Calculated formation energy and minimum direct gap, crystals that contain sulfur

Below are formation energy and minimum direct gap for 12 crystals that contain sulfur. All numbers come from our own PBEsol calculations in VASP 6.6.1.

| crystal | formation energy (eV/atom) | minimum direct gap (eV) |
|---|---|---|
| Zn6TeSeS4 (P3m1) | -0.6767 | 0.2 |
| Ge2Bi2S5 (Cm) | -0.2955 | 0.5 |
| Pb2TeS (Cm) | -0.4219 | 0.6 |
| Ag5SbS4 (Cmc2_1) | -0.1047 | 0.6 |
| LiAgS2 (Pnnm) | -0.4242 | 0.8 |
| B2CS (I-42d) | -0.2415 | 1.2 |
| Mg5TeSe2S2 (R3m) | -1.1877 | 1.2 |
| MgCd2S3 (Pmn2_1) | -0.8829 | 1.5 |
| Li12Au4SO11 (Amm2) | -1.3804 | 1.6 |
| Cs3AuS (P6_3/mmc) | -0.5554 | 1.8 |
| BaS (NiAs type) | -2.0476 | 2.3 |
| SnSO4 (Pnma) | -1.4818 | 4.0 |

Among these crystals, SnSO4 shows the largest minimum direct gap (4.0 eV), while Zn6TeSeS4 shows the smallest (0.2 eV). The table shows the formation energy mostly running against the minimum direct gap: larger minimum direct gap, lower formation energy. Not every pair follows the pattern. For B2CS and Zn6TeSeS4, the minimum direct gaps are 1.2 eV and 0.2 eV, so B2CS has the larger minimum direct gap, yet the formation energies are -0.2415 eV/atom and -0.6767 eV/atom, and the formation energy of B2CS is the higher one. Likewise, the comparison of Cs3AuS with Mg5TeSe2S2 runs against the tendency. Cs3AuS has the larger minimum direct gap, 1.8 eV compared with 1.2 eV, but its formation energy of -0.5554 eV/atom is higher than the -1.1877 eV/atom we compute for Mg5TeSe2S2. The 3 crystals that contain tellurium have a mean minimum direct gap of 0.7 eV. The others average 1.6 eV.